For 7 crystals of space group P2_1 that contain iridium, the lattice parameter c, formation energy, lattice parameter b and density were calculated with PET-OMat-S, using UPET 0.3.1, and are summarised in the table.

```
crystal   c (Å)  formation energy (eV/atom)  b (Å)  density (g/cm³)
PdIrGe2   5.007                     -0.2538  4.982            11.90
CoIrSiGe  4.948                     -0.3644  4.634            10.98
IrRuSiGe  4.909                     -0.3944  4.904            11.31
CoIrGe2   4.873                     -0.1806  4.786            11.63
Ir2SiGe   4.862                     -0.3533  4.844            14.07
Al2CoIr   4.738                     -0.6195  4.762             9.50
CoIrSi2   4.629                     -0.5720  4.632            10.36
```

The density and the lattice parameter b tend to rise together, with a higher density usually accompanied by a larger lattice parameter b. An exception is seen for CoIrSiGe and Al2CoIr: CoIrSiGe has the higher density of the two (10.98 g/cm³ against 9.50 g/cm³), yet its lattice parameter b is smaller (4.634 Å against 4.762 Å). If the table is divided, the 4 crystals that contain cobalt give a mean lattice parameter b of 4.704 Å, and the others give 4.910 Å.